# Calculated band gap, electron affinity and surface energy of films that contain oxygen

The table lists the band gap, electron affinity and surface energy of 11 films that contain oxygen, calculated with PW91 in SIESTA.

```
crystal       crystal structure    film  band gap (eV)  electron affinity (eV)  surface energy (J/m²)
YTaO4(010)                 P2/c   5.4 Å          4.636                    2.84                    0.6
GeO2(0001)               P3_121   9.6 Å          3.162                    4.99                    0.7
TaInO4(010)                P2/c  17.4 Å          2.873                    4.12                    0.8
Al2O3(100)                 C2/m   5.8 Å          4.163                    3.02                    0.8
MgO(001)              rock salt   8.4 Å          3.753                    1.37                    1.0
ZnO(10-10)             wurtzite   8.5 Å          1.240                    4.72                    1.1
SnO2(100)                rutile   7.2 Å          1.184                    6.55                    1.1
Au2O3(010)                 Fdd2   9.7 Å          0.166                    6.32                    1.2
ZrSiO4(110)               F-43m  11.7 Å          1.168                    4.24                    1.4
TiO2(001)              P4_2/mnm   7.4 Å          1.468                    4.05                    1.7
Mg2ZnO3(001)               Immm   4.5 Å          0.368                    3.21                    2.4
```

There is a general trend in the table. When the band gap is larger, the surface energy is in most cases lower. The trend does not hold for TiO2(001) and SnO2(100). Although TiO2(001) has the larger band gap, 1.468 eV compared with 1.184 eV, its surface energy of 1.7 J/m² is higher than that of SnO2(100), 1.1 J/m². With 4.636 eV, the band gap of YTaO4(010) is the largest in the table. The band gap of Au2O3(010), 0.166 eV, is the smallest.